Values of density of states near the Fermi level and mean nearest-neighbour distance calculated for crystals that contain titanium

We calculated the density of states near the Fermi level and mean nearest-neighbour distance of 8 crystals that contain titanium with BLYP in VASP and list the results below.

| crystal | structure | DOS within 0.2 eV of the Fermi level (states/eV per atom) | mean nearest-neighbour distance (Å) |
|---|---|---|---|
| Hf3TiN4 | Pmmm | 0.379 | 2.2514 |
| TiMoCN | R3m | 0.428 | 2.1541 |
| Sr2Ti2P2OF2 | I4/mmm | 0.455 | 2.3868 |
| HfTi2N | Cmmm | 0.465 | 2.1396 |
| Ti3Al2W | P4/mmm | 0.713 | 2.7800 |
| ZrTiSi | P-62m | 0.809 | 2.7062 |
| Zr2TiSi2 | P4/mbm | 1.061 | 2.6319 |
| Ti3Cu2W | P4/mmm | 1.254 | 2.7143 |

Crystals with a larger mean nearest-neighbour distance tend to have a higher density of states near the Fermi level as well. One departure from this trend concerns Hf3TiN4 and HfTi2N. Although the mean nearest-neighbour distance of Hf3TiN4 is larger (2.2514 Å versus 2.1396 Å), its density of states near the Fermi level is lower (0.379 states/eV per atom versus 0.465 states/eV per atom). Comparing Ti3Al2W with Zr2TiSi2 gives a further deviation, since Ti3Al2W combines the larger mean nearest-neighbour distance (2.7800 Å, against 2.6319 Å for Zr2TiSi2) with the lower density of states near the Fermi level (0.713 states/eV per atom, against 1.061 states/eV per atom). No crystal in the table exceeds Ti3Al2W in mean nearest-neighbour distance, at 2.7800 Å, and none falls below HfTi2N, at 2.1396 Å.